# Data set: formation energy, lattice parameter a and density of crystals of the Cu3Au type

VASP 6.6.1 was used with MS2 to calculate the formation energy, lattice parameter a and density of the 6 crystals of the Cu3Au type tabulated below. Please note that the mean atomic mass is fixed by the formula alone and is not one of the calculated quantities.

\begin{tabular}{lrrrr}
\hline
crystal & mean atomic mass (u) & formation energy (eV/atom) & a (Å) & density (g/cm³) \\
\hline
Pt3Sn & 176 & -0.45 & 3.9917 & 18.38 \\
Ag3Au & 130 & -0.05 & 4.0621 & 12.90 \\
Pd3Sn & 109 & -0.59 & 3.9713 & 11.61 \\
Nb3Sn & 99 & -0.19 & 4.2076 & 8.86 \\
Ti3Sn & 66 & -0.34 & 4.1339 & 6.17 \\
Mg3Sn & 48 & -0.16 & 4.4538 & 3.60 \\
\hline
\end{tabular}

On the whole, density and lattice parameter a move in opposite directions: where the density is higher, the lattice parameter a tends to be smaller. One counter-example is Pt3Sn, whose density of 18.38 g/cm³ is higher than the 11.61 g/cm³ of Pd3Sn. Even so, its lattice parameter a is larger, at 3.9917 Å compared with 3.9713 Å.